Band gap, electron affinity and ionisation energy of films that contain tin

Here are the band gap, electron affinity and ionisation energy for 10 films that contain tin. All values were calculated with PBEsol, using CP2K. These values were computed on structures that had already been relaxed with r2SCAN.

| crystal | crystal structure | film | band gap (eV) | electron affinity (eV) | ionisation energy (eV) |
|---|---|---|---|---|---|
| Si3Sn(11-20) | P3m1 | 6.0 Å, H-capped | 2.11 | 3.000 | 5.11 |
| ZnSi2SnO6(001) | C2/c | 7.7 Å | 2.85 | 3.360 | 6.21 |
| SnPb2Se3(11-20) | P-3m1 | 4.3 Å | 1.23 | 3.426 | 4.66 |
| Si5Sn(11-20) | P3m1 | 8.0 Å, H-capped | 1.16 | 3.487 | 4.64 |
| Mg3SnPb2Se6(010) | C2/m | 12.4 Å | 0.74 | 3.543 | 4.29 |
| Si2GeSnC2(100) | I-4m2 | 3.5 Å | 0.43 | 3.716 | 4.14 |
| SnPbTeSe(11-20) | R3m | 8.8 Å | 0.81 | 3.770 | 4.58 |
| SiSn(0001) | P-6m2 | 13.9 Å, H-capped | 0.28 | 4.059 | 4.34 |
| GeSnO4(100) | I-4m2 | 7.8 Å | 1.49 | 5.086 | 6.58 |
| Ba2SnPbO6(100) | I4/m | 8.9 Å | 0.32 | 5.678 | 5.99 |

Looking down the columns, the crystals with the larger electron affinity usually have the smaller band gap. Compare GeSnO4(100) and Mg3SnPb2Se6(010): the electron affinity is larger for GeSnO4(100) (5.086 eV, against 3.543 eV), but the band gap is larger (1.49 eV, against 0.74 eV). Although ZnSi2SnO6(001) and SnPb2Se3(11-20) are close in electron affinity (3.360 eV against 3.426 eV), their band gaps are well apart, at 2.85 eV and 1.23 eV.